**Work function and density of states near the Fermi level for films with (001) faces**

The data set covers 12 films with (001) faces. For each crystal it gives work function and density of states near the Fermi level, calculated with r2SCAN using GPAW 26.7.0. Before these calculations, all structures had been relaxed with PBE.

```
crystal       crystal structure    film  work function (eV)  DOS within 0.2 eV of the Fermi level (states/eV per atom)
HfN(001)              rock salt  11.4 Å                2.15                                                      0.287
ZrN(001)              rock salt  13.8 Å                2.20                                                      0.284
WMo6(001)                  C2/m   5.2 Å                3.71                                                      1.188
Mo(001)                     bcc  11.1 Å                3.81                                                      0.945
HfC(001)              rock salt  11.6 Å                4.18                                                      0.127
Ga2Co(001)               P4/mmm  22.8 Å                4.26                                                      0.437
W2MoSi6(001)               Fmmm  13.7 Å                4.26                                                      0.373
MoSiGe(001)                Cmcm   9.3 Å                4.26                                                      0.506
ZrSi2(001)                 Cmcm   7.4 Å                4.33                                                      0.374
WSiGe(001)                 Cmcm   7.0 Å                4.39                                                      0.547
WB(001)                    Cmcm  10.9 Å                4.50                                                      0.560
PdSe2(001)                 Pa-3  12.5 Å                5.06                                                      0.412
```

The density of states near the Fermi level ranges from 0.127 states/eV per atom for HfC(001) to 1.188 states/eV per atom for WMo6(001). The work function does not follow the density of states near the Fermi level in any clear way here. For the 4 crystals that contain molybdenum, the density of states near the Fermi level averages 0.753 states/eV per atom. For all others it averages 0.379 states/eV per atom.